Electron affinity, band gap and effective electron mass, computed for single layers

The following table gives electron affinity, band gap and effective electron mass for 7 single layers, as calculated by PySCF at the LDA level. Structure relaxation was carried out with PBEsol prior to the calculations reported here.

| crystal | electron affinity (eV) | band gap (eV) | electron mass (mₑ) |
|---|---|---|---|
| LiBiBr4 | 4.9 | 2.50 | 0.4 |
| GeS | 3.8 | 1.23 | 0.2 |
| SrBiS2F | 5.0 | 0.70 | 0.1 |
| SrBiSe2F | 5.0 | 0.64 | 0.1 |
| GeSnBi4Te8 | 4.5 | 0.62 | 0.1 |
| GeSnBi4S8 | 5.4 | 0.54 | 0.1 |
| GeSnBi4Se8 | 5.1 | 0.43 | 0.1 |

- A larger electron affinity mostly goes with a smaller band gap.
- The tendency does not hold for SrBiS2F compared with GeSnBi4Te8. Although SrBiS2F has the larger electron affinity (5.0 eV, against 4.5 eV for GeSnBi4Te8), its band gap of 0.70 eV is larger than the 0.62 eV of GeSnBi4Te8.
- Among the crystals listed, electron affinity is largest for GeSnBi4S8 and smallest for GeS, with 5.4 eV and 3.8 eV respectively.